For 12 crystals that contain tantalum, the density of states near the Fermi level and Fermi velocity were calculated with r2SCAN, using GPAW. The results are collected in the table that follows. All structures entered the calculations already relaxed, the relaxation having been done with PBE. Mean atomic masses follow from the chemical formulas and are therefore not computed quantities.

```
crystal  structure  DOS within 0.2 eV of the Fermi level (states/eV per atom)  mean Fermi velocity (×10⁵ m/s)  mean atomic mass (u)
TaV           Cmmm                                                      1.644                           3.998                   116
TaAl          R-3m                                                      0.571                           4.991                   104
TiTaSi2       R-3m                                                      0.566                           4.283                    71
TaVN          P3m1                                                      0.484                           4.683                    82
TaMoN2       P-6m2                                                      0.466                           4.602                    76
TiTaSi2       Immm                                                      0.432                           5.808                    71
TaPbSe2      P-6m2                                                      0.416                           5.310                   137
ZrTaC2        Pmmm                                                      0.404                           6.648                    74
TaGa        P4/mmm                                                      0.395                           6.670                   125
Ta2N     CdI2 type                                                      0.382                           6.617                   125
TaSi2       I4/mmm                                                      0.265                           7.931                    79
TaAlRu2     P4/mmm                                                      0.221                           4.668                   103
```

The highest Fermi velocity in the table belongs to TaSi2 (7.931 ×10⁵ m/s), the lowest to TaV (3.998 ×10⁵ m/s). A higher density of states near the Fermi level usually goes along with a lower Fermi velocity, although the pattern is not strict. The trend fails for TiTaSi2 (Immm) against TaAlRu2: TiTaSi2 (Immm) leads in density of states near the Fermi level (0.432 states/eV per atom against 0.221 states/eV per atom), but its Fermi velocity is higher (5.808 ×10⁵ m/s against 4.668 ×10⁵ m/s).